Calculations with MACE-MPA-0+D3(BJ) in MACE have given us the formation energy, mean nearest-neighbour distance and density of 10 crystals of space group Pnma, which are set out in the table below. Unlike the other columns, the mean atomic mass was not calculated but taken from the formula of each crystal.

```
crystal,formation energy (eV/atom),mean nearest-neighbour distance (Å),mean atomic mass (u),density (g/cm³)
TiPtSi,-1.08,2.47,90.3,10.3
ScHO2,-2.84,1.44,19.5,3.3
LaScO3,-3.79,2.16,46.4,5.8
SrZrO3,-3.50,2.20,45.4,5.3
TiNiGe,-0.74,2.43,59.7,7.3
NbPO5,-2.60,1.64,29.1,3.2
PbZrO3,-2.65,2.21,69.3,8.0
Ti2O3,-3.05,2.06,28.7,5.4
La2Se2O,-2.71,2.60,90.4,6.2
HgO,-0.46,2.07,108.3,10.6
```

The mean nearest-neighbour distance ranges from 1.44 Å for ScHO2 up to 2.60 Å for La2Se2O. As the mean atomic mass becomes higher, the mean nearest-neighbour distance generally becomes larger as well, though a few crystals may depart from this pattern. This tendency does not hold everywhere. HgO has a higher mean atomic mass than TiNiGe (108.3 u against 59.7 u), yet its mean nearest-neighbour distance of 2.07 Å is smaller than the 2.43 Å of TiNiGe.